**Calculated mean nearest-neighbour distance and maximum atomic spin moment for films that contain oxygen**

This table covers 11 films that contain oxygen. Their mean nearest-neighbour distance and maximum atomic spin moment were calculated in the unnamed code at the HSE06 level.

| crystal | crystal structure | film | mean nearest-neighbour distance (Å) | max. spin moment of an atom (μB) |
|---|---|---|---|---|
| Co2As2O7(110) | C2/m | 14.9 Å | 1.75 | 2.74 |
| CoAs2O6(10-11) | P-31m | 6.1 Å | 1.79 | 2.70 |
| Mg4VO5(001) | I4/m | 8.5 Å | 2.09 | 2.40 |
| NiWO4(010) | P2/c | 16.9 Å | 1.84 | 1.76 |
| NiMoO4(110) | Cmcm | 14.1 Å | 1.79 | 1.76 |
| BaY2NiO5(100) | Immm | 3.7 Å | 2.17 | 1.69 |
| MoO2(111) | fluorite | 8.5 Å | 2.09 | 1.42 |
| MgVO3(010) | Cmcm | 20.3 Å | 1.81 | 0.79 |
| CuWO4(001) | P2/c | 10.0 Å | 1.82 | 0.77 |
| Ba2CuP2O8(001) | C2/m | 19.8 Å | 1.73 | 0.77 |
| Nb2Cu3O8(001) | P-1 | 17.3 Å | 1.88 | 0.76 |

Within this set, mean nearest-neighbour distance and maximum atomic spin moment appear unrelated. The largest maximum atomic spin moment in the table belongs to Co2As2O7(110) (2.74 μB), the smallest to Nb2Cu3O8(001) (0.76 μB). Averaged over the 3 entries that contain copper, the maximum atomic spin moment is 0.77 μB. For the rest it is 1.91 μB.